Calculation of surface energy and ionisation energy for films with (11-20) faces

The surface energy and ionisation energy of 9 films with (11-20) faces have been calculated with PBE, using VASP. The results are collected in the following table.

| crystal | crystal structure | film | surface energy (J/m²) | ionisation energy (eV) |
|---|---|---|---|---|
| LiBC(11-20) | P6_3/mmc | 5.5 Å | 2.70 | 4.19 |
| Zr2Pt2SiGe(11-20) | R3m | 8.7 Å | 1.90 | 3.90 |
| LuY2Ni3Sb3(11-20) | P3m1 | 9.0 Å | 1.25 | 3.57 |
| KYS2(11-20) | R-3m | 6.1 Å | 0.74 | 4.28 |
| GePb4C3(11-20) | P3m1 | 9.8 Å | 0.51 | 4.18 |
| GaBAs2(11-20) | R3m | 3.7 Å | 0.34 | 5.45 |
| CdZnS2(11-20) | P3m1 | 8.0 Å | 0.27 | 6.14 |
| MgCd2Te2Se(11-20) | P3m1 | 6.8 Å | 0.26 | 5.54 |
| MgHgTeSe(11-20) | R3m | 13.5 Å | 0.19 | 5.27 |

A tendency is seen for the ionisation energy to fall as the surface energy rises: a higher surface energy mostly goes with a lower ionisation energy. An exception is found in LiBC(11-20) and LuY2Ni3Sb3(11-20): the surface energy of LiBC(11-20) is higher (2.70 J/m² against 1.25 J/m²), yet its ionisation energy is higher (4.19 eV against 3.57 eV).

A further exception is found for CdZnS2(11-20) and MgHgTeSe(11-20): the surface energy of CdZnS2(11-20) is higher (0.27 J/m² against 0.19 J/m²), yet its ionisation energy is higher (6.14 eV against 5.27 eV). The lowest surface energy was calculated for MgHgTeSe(11-20) and the highest for LiBC(11-20), with values of 0.19 J/m² and 2.70 J/m² respectively.